## Calculated lattice parameter a and elastic constant C11 for crystals with the rock-salt structure

For 7 crystals with the rock-salt structure, the lattice parameter a and elastic constant C11 given here come from CHGNet 0.3.0 calculations run in the chgnet package.

| crystal | a (Å) | C11 (GPa) |
|---|---|---|
| PbTe | 6.575 | 40.79 |
| PbS | 6.011 | 37.49 |
| MgSe | 5.498 | 126.59 |
| MgS | 5.227 | 118.64 |
| ZnS | 5.115 | 156.52 |
| InN | 4.726 | 133.43 |
| VN | 4.126 | 284.39 |

Crystals with a higher elastic constant C11 mostly have a smaller lattice parameter a, though not without exception. Compare PbTe with PbS: the elastic constant C11 is 40.79 GPa against 37.49 GPa, while the lattice parameter a is 6.575 Å against 6.011 Å, so the lattice parameter a of PbTe is larger despite its higher elastic constant C11. The elastic constant C11 ranges from 37.49 GPa for PbS to 284.39 GPa for VN.